### Calculated formation energy and band gap of crystals of space group C2

Listed are 12 crystals of space group C2 with their formation energy and band gap, as calculated with PBEsol in VASP 6.6.1. The column for mean atomic mass reflects the formula alone, not the calculations. Measured band gaps are usually larger than those obtained with PBEsol.

| crystal | formation energy (eV/atom) | band gap (eV) | mean atomic mass (u) |
|---|---|---|---|
| AgAuSb3 | 0.07 | 0.0 | 134.0 |
| Zr3HfSi6Ge2 | −0.64 | 0.0 | 63.8 |
| InAu4Sn | −0.11 | 0.0 | 170.2 |
| Cd2Cu3AgSn2Se8 | −0.33 | 0.0 | 87.0 |
| In6BiSbAs2P2 | −0.09 | 0.0 | 102.6 |
| Ti2WSi3Ge3 | −0.46 | 0.0 | 64.6 |
| SiGe2Sn3N8 | −0.10 | 0.8 | 45.8 |
| TaVSi2Ge2 | −0.35 | 0.0 | 72.2 |
| AgAuSn3 | −0.06 | 0.0 | 132.2 |
| GaInAu4 | −0.14 | 0.0 | 162.1 |
| MgZnFe2F10 | −2.41 | 0.9 | 28.0 |
| NaV2BiO7 | −2.18 | 2.3 | 40.5 |

AgAuSb3 has the highest formation energy in the table, at 0.07 eV/atom, and MgZnFe2F10 the lowest, at −2.41 eV/atom. A higher mean atomic mass tends to go with a higher formation energy. Although the mean atomic mass of InAu4Sn is higher than that of AgAuSn3 (170.2 u against 132.2 u), its formation energy is lower (−0.11 eV/atom against −0.06 eV/atom). The formation energy averages −0.06 eV/atom among the 4 crystals that contain gold and −0.82 eV/atom among the rest.